Table of maximum zone-centre phonon frequency without LO shift, minimum optical phonon frequency and band gap for crystals that contain selenium

The table lists the maximum zone-centre phonon frequency without LO shift, minimum optical phonon frequency and band gap of 7 crystals that contain selenium, calculated with r2SCAN in GPAW.

| crystal | structure | max. phonon at Γ, no LO shift (cm⁻¹) | min. optical phonon at Γ (cm⁻¹) | band gap (eV) |
|---|---|---|---|---|
| Pb2TeSe | P3m1 | 117 | 31.4 | 1.295 |
| Hg2TeSe | R3m | 159 | 18.3 | 0.000 |
| CdHgTeSe | P3m1 | 159 | 24.8 | 0.000 |
| Cd2HgTe2Se | I-4m2 | 162 | 24.1 | 0.419 |
| MgHgTeSe | R3m | 244 | 32.1 | 0.741 |
| BaSe3 | P-42_1m | 254 | 58.4 | 1.292 |
| LiTaSe2 | P6_3/mmc | 407 | 39.2 | 0.797 |

As a rule, the band gap is larger where the minimum optical phonon frequency is higher. The tendency fails for LiTaSe2 compared with Pb2TeSe: minimum optical phonon frequency 39.2 cm⁻¹ against 31.4 cm⁻¹, yet band gap 0.797 eV against 1.295 eV, so its band gap is smaller despite its higher minimum optical phonon frequency. Crystals that contain mercury (4 in the table) average 0.290 eV in band gap, the remaining ones 1.128 eV.